**Calculated effective electron mass and band gap for crystals of space group Fm-3m**

We calculated effective electron mass and band gap for 6 crystals of space group Fm-3m with PBEsol, using FLEUR, and put the results in the table below. The geometries come from an earlier relaxation with LDA. The mean atomic mass is fixed by the formula alone and isn't an output of the calculations.

```
crystal   electron mass (mₑ)  band gap (eV)  mean atomic mass (u)
Cs2YAgF6               0.479           3.14                    58
Cs2RbYF6               0.457           6.53                    55
Cs2KYF6                0.456           7.00                    51
Cs2LiYF6               0.445           7.88                    48
Cs2NaYF6               0.437           7.51                    49
Tl2TeCl6               0.435           2.18                    83
```

Whatever comes first by band gap comes last by mean atomic mass, and so on all the way through. Here's a series where only one element changes down the group: Cs2LiYF6 7.88 eV, Cs2NaYF6 7.51 eV, Cs2KYF6 7.00 eV, Cs2RbYF6 6.53 eV. Band gap goes down at each step. Of all the crystals listed, Cs2LiYF6 comes out with the largest band gap, 7.88 eV, while Tl2TeCl6 has the smallest, 2.18 eV.